# Table of lattice parameter a and effective electron mass for crystals of space group I-43m that contain sulfur

For 6 crystals of space group I-43m that contain sulfur, the table reports the lattice parameter a and effective electron mass as calculated with r2SCAN in VASP 6.6.1.

```json
[
  {"crystal": "K3SbS4", "a (Å)": 7.7482, "electron mass (mₑ)": 0.615},
  {"crystal": "Cu3SbS4", "a (Å)": 6.5979, "electron mass (mₑ)": 0.179},
  {"crystal": "Li3SbS4", "a (Å)": 6.8383, "electron mass (mₑ)": 1.224},
  {"crystal": "Na3NbS4", "a (Å)": 7.1280, "electron mass (mₑ)": 1.164},
  {"crystal": "Na3SbS4", "a (Å)": 7.1646, "electron mass (mₑ)": 0.858},
  {"crystal": "Na3TaS4", "a (Å)": 7.1435, "electron mass (mₑ)": 1.260}
]
```

At 1.260 mₑ, the effective electron mass of Na3TaS4 is the largest in the table. The smallest effective electron mass belongs to Cu3SbS4, with 0.179 mₑ. Knowing the lattice parameter a of a crystal here says little about its effective electron mass.

The effective electron mass drops steadily along Li3SbS4 1.224 mₑ, Na3SbS4 0.858 mₑ, K3SbS4 0.615 mₑ, where a single element descends its group. The 3 crystals that contain sodium have a mean effective electron mass of 1.094 mₑ, the others a mean of 0.673 mₑ.